## Computed elastic constant C11, lattice parameter a and formation energy for crystals of space group I-4m2 that contain arsenic

The elastic constant C11, lattice parameter a and formation energy shown here for 18 crystals of space group I-4m2 that contain arsenic come from PBEsol calculations run in Quantum ESPRESSO.

\begin{tabular}{lrrr}
\hline
crystal & C11 (GPa) & a (Å) & formation energy (eV/atom) \\
\hline
In3As2P & 102 & 4.2592 & -0.195 \\
Ga2InSbAs2 & 106 & 4.2059 & -0.188 \\
Al3Sb2As & 107 & 4.2411 & -0.204 \\
AlIn2As3 & 109 & 4.2050 & -0.265 \\
Al2GaBiAs2 & 111 & 4.1611 & -0.164 \\
In3AsP2 & 113 & 4.2071 & -0.199 \\
Ga3SbAs2 & 117 & 4.1255 & -0.222 \\
Al3SbAs2 & 119 & 4.1324 & -0.306 \\
In2BAsP2 & 121 & 3.7888 & 0.094 \\
AlGa2SbAs2 & 121 & 4.1192 & -0.264 \\
AlIn2AsP2 & 123 & 4.1014 & -0.304 \\
Ga2BSbAs2 & 133 & 3.8660 & 0.085 \\
Al5As3P2 & 142 & 3.9561 & -0.487 \\
AlGa2As2N & 164 & 3.7437 & -0.189 \\
Al2BAs2P & 171 & 3.7127 & -0.191 \\
Al2GaAs2N & 178 & 3.7492 & -0.451 \\
Al2GaAsN2 & 197 & 3.3961 & -0.553 \\
AlB2AsP2 & 254 & 3.4353 & -0.177 \\
\hline
\end{tabular}

The elastic constant C11 ranges from 102 GPa for In3As2P up to 254 GPa for AlB2AsP2. There is a general tendency here: the lattice parameter a is mostly smaller where the elastic constant C11 is higher.

Compare In3AsP2 with AlIn2As3. Although the elastic constant C11 of In3AsP2 is higher (113 GPa against 109 GPa), its lattice parameter a is larger, at 4.2071 Å against 4.2050 Å. The 3 crystals that contain nitrogen have a mean elastic constant C11 of 180 GPa, the others one of 130 GPa.